## Crystals that contain cadmium and their Young's modulus, band gap and volume per atom

Listed below are 12 crystals that contain cadmium together with their Young's modulus, band gap and volume per atom. These values were obtained from calculations with r2SCAN performed in VASP.

```
crystal            structure  Young's modulus (GPa)  band gap (eV)  volume per atom (Å³)
Cd2HgTe3                P3m1                     38            0.4                35.359
Cd2SeS                 I-42d                     44            1.2                27.121
CsCdBr3     cubic perovskite                     37            1.4                34.109
CdPd                 WC type                     88            0.0                17.373
CdP4                  P2_1/c                     84            0.6                20.636
Cd5HgSe6                P31m                     40            0.8                29.059
CdSnSb2                I-42d                     52            0.0                35.003
CsKY2Cd2N4             I-42m                     44            0.5                23.774
CaCd2P2                P-3m1                     93            1.3                22.465
Cd2SnPbP4                I-4                     75            0.2                26.280
In2CdSnP4              I-42m                     86            0.9                25.623
AlCdSbSe                 R3m                     62            0.9                29.054
```

Among these crystals, CsCdBr3 had the lowest Young's modulus (37 GPa) and CaCd2P2 the highest (93 GPa). Crystals with a higher Young's modulus generally had a smaller volume per atom. A comparison of AlCdSbSe and CsKY2Cd2N4 gave a contrary result: AlCdSbSe had a higher Young's modulus (62 GPa, against 44 GPa for CsKY2Cd2N4), but its volume per atom was larger (29.054 Å³, against 23.774 Å³).